The table below collects the change in volume per atom and maximum gap near the Fermi level for 15 point defects in crystals that contain oxygen, computed with LDA in CP2K 2026.2.

| crystal | crystal structure | defect | change in volume (%) | max. gap near the Fermi level (eV) |
|---|---|---|---|---|
| YCuSO | Pmm2 | F-doped, +1.6% biaxial strain in the (001) plane, cell of 32 atoms | −0.8 | 0.3 |
| ZnO | zinc blende | 3.7% Pb | 2.1 | 0.6 |
| MgZn3O4 | P3m1 | La-doped, cell of 32 atoms | 5.0 | 0.9 |
| Sn2SeO3 | R-3m | As-doped, cell of 24 atoms | 0.9 | 0.9 |
| AlGaIn2O6 | P-6m2 | 16.7% F | 6.3 | 1.0 |
| Mg2Zn2CdO5 | Cm | 16.7% Y | 3.3 | 1.0 |
| PbO | P6_3mc | Bi-doped, cell of 32 atoms | −0.3 | 1.1 |
| MgZnO2 | Cm | Cd-doped, cell of 24 atoms | 2.6 | 1.3 |
| Mg2Ti3O8 | P6_3mc | Ag-doped, cell of 26 atoms | 3.0 | 1.5 |
| GeSnO4 | P-42_1m | Al-doped, cell of 24 atoms | −3.1 | 1.9 |
| Mg6ZnCdO8 | P2/m | 6.25% F | 2.8 | 2.2 |
| Ga2O3 | R-3c | Sn-doped, cell of 40 atoms | 2.9 | 2.3 |
| GaBO3 | R-3c | 16.7% N | 2.2 | 2.7 |
| ZrO2 | P4_2/nmc | La-doped, cell of 24 atoms | 5.2 | 4.0 |
| MgSiO3 | Imm2 | 25% Al | 2.4 | 4.7 |

If we look down the change in volume per atom column, AlGaIn2O6 with 16.7% F has the largest change in volume per atom, 6.3 %, while Al-doped GeSnO4 has the smallest change in volume per atom, −3.1 %. As for change in volume per atom and maximum gap near the Fermi level, I can't see a clear link between them in these numbers.